# Calculated minimum direct gap, ionisation energy and electron affinity of films with (111) faces

Here we collect 17 films with (111) faces together with their minimum direct gap, ionisation energy and electron affinity. Every value was calculated with HSE06@PBE, using GPAW. The atomic positions and cell shapes come from an earlier relaxation with r2SCAN.

| crystal | crystal structure | film | minimum direct gap (eV) | ionisation energy (eV) | electron affinity (eV) |
|---|---|---|---|---|---|
| C(111) | diamond | 10.3 Å, H-capped | 3.44 | 4.12 | 0.678 |
| K2S(111) | antifluorite | 17.0 Å | 3.08 | 3.95 | 0.973 |
| CaF2(111) | fluorite | 15.7 Å | 9.02 | 9.86 | 1.070 |
| SrF2(111) | fluorite | 9.9 Å | 8.45 | 9.49 | 1.095 |
| Rb2S(111) | antifluorite | 4.5 Å | 2.72 | 3.58 | 1.114 |
| Li2Se(111) | antifluorite | 17.4 Å | 4.02 | 5.12 | 1.132 |
| BaCl2(111) | fluorite | 4.2 Å | 6.46 | 8.02 | 1.671 |
| Ca2Si(111) | antifluorite | 4.1 Å | 1.38 | 2.93 | 1.956 |
| Mg3P2(111) | Pn-3m | 6.9 Å | 2.11 | 4.61 | 2.502 |
| Mg2Si(111) | antifluorite | 3.7 Å | 1.61 | 3.88 | 2.567 |
| Cs2ZrI6(111) | Fm-3m | 13.3 Å | 3.18 | 6.22 | 3.078 |
| Rb2TeCl6(111) | Fm-3m | 6.1 Å | 3.77 | 6.62 | 3.106 |
| Cs2SnCl6(111) | Fm-3m | 18.6 Å | 4.15 | 7.80 | 3.657 |
| Cs2PtI6(111) | Fm-3m | 6.5 Å | 1.83 | 6.08 | 4.273 |
| K2PtBr6(111) | Fm-3m | 5.8 Å | 2.67 | 7.08 | 4.467 |
| CdF2(111) | fluorite | 6.2 Å | 5.59 | 9.89 | 4.571 |
| Rb2SnBr6(111) | Fm-3m | 18.4 Å | 2.47 | 7.14 | 4.670 |

Crystals with a larger minimum direct gap mostly have a higher ionisation energy as well. C(111) and Rb2SnBr6(111) go against this. Although C(111) has the larger minimum direct gap of the two (3.44 eV and 2.47 eV), its ionisation energy of 4.12 eV is lower than the 7.14 eV of Rb2SnBr6(111). Although Rb2S(111) and K2PtBr6(111) are nearly equal in minimum direct gap, at 2.72 eV and 2.67 eV, they differ clearly in ionisation energy, at 3.58 eV and 7.08 eV.